The table below lists the band gap and electron affinity of 7 films that contain arsenic, all calculated with PBEsol in CP2K. The atomic positions and cell shapes were taken from a relaxation with r2SCAN.

```
crystal             crystal structure    film  band gap (eV)  electron affinity (eV)
BaAgAs(11-20)                P6_3/mmc   9.1 Å            0.4                    2.96
Al4GaSb2As3(11-20)                R3m   4.2 Å            1.6                    3.74
Al2SbAs(11-20)                   P3m1  12.5 Å            1.0                    3.86
Ga3As2P(100)                    I-4m2   8.0 Å            1.0                    4.10
GaInAs2(100)                   Pmn2_1  12.4 Å            0.8                    4.16
Ga2BSbAs2(11-20)                 P3m1   7.8 Å            0.7                    4.21
PdAs2O6(11-20)                  P-31m   4.9 Å            1.5                    5.81
```

In this set of crystals, knowing the band gap tells us little about the electron affinity. Reading down the electron affinity column, PdAs2O6(11-20) has the largest value at 5.81 eV, and BaAgAs(11-20) has the smallest at 2.96 eV.